### Films with (100) faces: electron affinity, ionisation energy and minimum direct gap

For 7 films with (100) faces, I give the electron affinity, ionisation energy and minimum direct gap below. These are calculated values, obtained with HSEsol as implemented in the unnamed code. I used structures that had already been relaxed with HSE06.

\begin{tabular}{lrrrrr}
\hline
crystal & crystal structure & film & electron affinity (eV) & ionisation energy (eV) & minimum direct gap (eV) \\
\hline
Zn2GeSnAs4(100) & I-4 & 5.7 Å & 4.74 & 5.21 & 0.465 \\
MgZn2Hg2Te5(100) & I-4m2 & 8.9 Å & 3.85 & 5.56 & 1.711 \\
ScHfTaO6(100) & P4\_2nm & 7.2 Å & 3.77 & 8.77 & 5.116 \\
Zn4CdTeSe4(100) & Imm2 & 8.2 Å & 3.65 & 6.02 & 2.365 \\
Mg2InCuS4(100) & I-42m & 14.0 Å & 3.60 & 5.80 & 2.407 \\
Zn4CdTe4Se(100) & Imm2 & 6.4 Å & 3.39 & 5.89 & 2.506 \\
MgSn2Pb2Se5(100) & Imm2 & 8.3 Å & 3.33 & 4.81 & 1.531 \\
\hline
\end{tabular}

The largest minimum direct gap in the table belongs to ScHfTaO6(100), at 5.116 eV, and the smallest to Zn2GeSnAs4(100), at 0.465 eV. On the whole, the minimum direct gap follows the ionisation energy: a higher ionisation energy mostly comes with a larger minimum direct gap. Zn2GeSnAs4(100) and MgSn2Pb2Se5(100) do not fit the tendency. With 5.21 eV against 4.81 eV, Zn2GeSnAs4(100) has the higher ionisation energy, while its minimum direct gap of 0.465 eV is smaller than the 1.531 eV of MgSn2Pb2Se5(100). Mean minimum direct gap: 1.762 eV for the 4 crystals that contain zinc, 3.018 eV for all others.